# Band gap, electron affinity and ionisation energy across films that contain lead

Below are band gap, electron affinity and ionisation energy of 6 films that contain lead. None of the values is measured. They were computed in SIESTA 5.4.2 with WC. The structures were relaxed beforehand with PBE.

| crystal | crystal structure | film | band gap (eV) | electron affinity (eV) | ionisation energy (eV) |
|---|---|---|---|---|---|
| PbSe(110) | rock salt | 13.2 Å | 0.93 | 3.68 | 4.61 |
| Pb3SeS2(100) | Imm2 | 8.6 Å | 1.17 | 3.55 | 4.71 |
| Sn2Pb3SeS4(11-20) | R3m | 8.5 Å | 1.09 | 3.32 | 4.41 |
| K2SiPbTe4(010) | C2/m | 8.4 Å | 1.33 | 2.96 | 4.29 |
| CsPbI3(010) | Pnma | 9.8 Å | 2.78 | 2.81 | 5.58 |
| BaPbSeS(11-20) | R3m | 4.5 Å | 2.49 | 1.62 | 4.11 |

The largest band gap belongs to CsPbI3(010), at 2.78 eV. The smallest belongs to PbSe(110), at 0.93 eV. The band gap and the electron affinity tend to move in opposite directions. Crystals with a larger band gap mostly have a smaller electron affinity. Pb3SeS2(100) and Sn2Pb3SeS4(11-20) form an exception. Pb3SeS2(100) has a larger band gap (1.17 eV against 1.09 eV). Its electron affinity is larger all the same (3.55 eV against 3.32 eV).